Using VASP with HSE03, the electron affinity, ionisation energy and band gap were calculated for 12 single layers. The table shows the results. Before these calculations, the structures had been relaxed with another method, PBEsol.

```
crystal	electron affinity (eV)	ionisation energy (eV)	band gap (eV)
ZrTi3Se4S4	5.3	5.46	0.157
TiCdBr3Cl3	5.3	7.92	2.631
ZrPtSn2S8	5.2	6.92	1.700
ZrS3	4.7	6.41	1.757
Sb2S3	4.6	6.43	1.810
CoPS4	4.5	6.40	1.945
Sn3S2O4	4.4	8.15	3.781
PbBi2Te4	4.3	5.57	1.263
SiGe10P12C	4.2	6.04	1.825
CrSiTe3	4.2	5.16	0.983
Ga3As2N	3.9	4.98	1.042
GeO	3.1	6.08	3.012
```

- Looking at the ionisation energy column, the highest value belongs to Sn3S2O4 (8.15 eV) and the lowest to Ga3As2N (4.98 eV).
- A higher ionisation energy mostly goes with a larger band gap in this table.
- The tendency does not hold for ZrPtSn2S8 and GeO: ZrPtSn2S8 has the higher ionisation energy, 6.92 eV against 6.08 eV, but a smaller band gap, 1.700 eV against 3.012 eV.